Vanadium-doped crystals that contain carbon: substitution energy and density of states near the Fermi level

For 9 vanadium-doped crystals that contain carbon, substitution energy and density of states near the Fermi level were calculated with PBEsol using GPAW 26.7.0 and are tabulated below.

| crystal | crystal structure | defect | substitution energy (eV) | DOS within 0.4 eV of the Fermi level (states/eV per atom) |
|---|---|---|---|---|
| Ti5Si3C | P6_3/mcm | V-doped, cell of 36 atoms | 0.00 | 0.531 |
| ZrWC2 | R-3m | V-doped, cell of 28 atoms | 1.85 | 0.357 |
| ZrTaC2 | P-3m1 | V-doped, cell of 36 atoms | 1.52 | 0.286 |
| HfTiC2 | P4/mmm | V-doped, cell of 32 atoms | 1.21 | 0.190 |
| Ta2C | CdI2 type | V-doped, cell of 27 atoms | 0.52 | 0.305 |
| TaNbC2 | P-6m2 | V-doped, cell of 36 atoms | 0.47 | 0.750 |
| Ta2Nb2C3 | R3m | V-doped, cell of 28 atoms | 0.40 | 0.386 |
| TaNb2C3 | P-3m1 | V-doped, cell of 24 atoms | 0.66 | 0.364 |
| MoC | P6_3/mmc | V-doped, cell of 32 atoms | 0.27 | 0.460 |

Crystals with a higher substitution energy mostly have a lower density of states near the Fermi level. V-doped ZrWC2 is an exception: its substitution energy is higher than that of V-doped HfTiC2 (1.85 eV against 1.21 eV), yet its density of states near the Fermi level is higher (0.357 states/eV per atom against 0.190 states/eV per atom). Of all entries, V-doped ZrWC2 has the highest substitution energy and V-doped Ti5Si3C the lowest substitution energy, at 1.85 eV and 0.00 eV.

Defect energies are for neutral defects, with atoms exchanged with the pure elements.